The values below were calculated, not measured. They cover band gaps for 10 crystals that contain sulfur and were obtained with PBE in GPAW. Relaxation of the structures had been done with PBEsol, ahead of the calculations listed here. Unlike the other columns, the mean atomic mass followed directly from the formula.

| crystal | structure | mean atomic mass (u) | band gap (eV) |
|---|---|---|---|
| CdSO4 | Pmn2_1 | 35 | 3.28 |
| Si2CSO | Cc | 23 | 2.75 |
| MgCd2S3 | Pmn2_1 | 58 | 1.59 |
| KPt2S3 | R-3m | 88 | 1.24 |
| Pb2TeS | R-3m | 144 | 0.44 |
| Fe2TeS3 | Pm | 56 | 0.27 |
| MgZn5Te2S4 | P3m1 | 61 | 0.24 |
| CrCuS2 | R3m | 45 | 0.22 |
| ZnHgSO | P3m1 | 79 | 0.00 |
| LiFeS2 | P-3m1 | 32 | 0.00 |

The 3 crystals that contain oxygen had a mean band gap of 2.01 eV, the others one of 0.57 eV. Sorting by mean atomic mass gave no clear order in band gap.